# Table of volume per atom, density of states near the Fermi level and density for crystals that contain nitrogen

The volume per atom, density of states near the Fermi level and density shown here for 9 crystals that contain nitrogen come from vdW-DF-cx calculations run in SIESTA 5.4.2.

| crystal | structure | volume per atom (Å³) | DOS within 0.2 eV of the Fermi level (states/eV per atom) | density (g/cm³) |
|---|---|---|---|---|
| TaN | P-62m | 11.3 | 0.1 | 14.312 |
| Ca2N | R-3m | 23.0 | 0.3 | 2.264 |
| HfTi2CN2 | P3m1 | 10.4 | 0.4 | 8.350 |
| ZrN | NiAs type | 12.4 | 0.4 | 7.037 |
| NbCrN | P4/nmm | 11.0 | 0.4 | 7.973 |
| TaN | rock salt | 10.6 | 0.4 | 15.276 |
| HfTa2Nb2N5 | R-3m | 10.8 | 0.4 | 12.197 |
| WN | WC type | 10.2 | 0.5 | 16.080 |
| WMoN2F2 | P-6m2 | 11.9 | 1.2 | 8.050 |

Among these, Ca2N has the largest volume per atom (23.0 Å³) and WN has the smallest volume per atom (10.2 Å³). In most cases, the crystals with a larger volume per atom show a lower density. TaN (P-62m) doesn't follow this tendency: its volume per atom is larger than that of HfTi2CN2 (11.3 Å³ against 10.4 Å³), yet its density is higher (14.312 g/cm³ against 8.350 g/cm³). Why is TaN (P-62m) denser than HfTi2CN2 when its volume per atom is larger? Its mean atomic mass is 97 u, against 52 u for HfTi2CN2. Density is that mass divided by the volume per atom, so the heavier atoms decide it.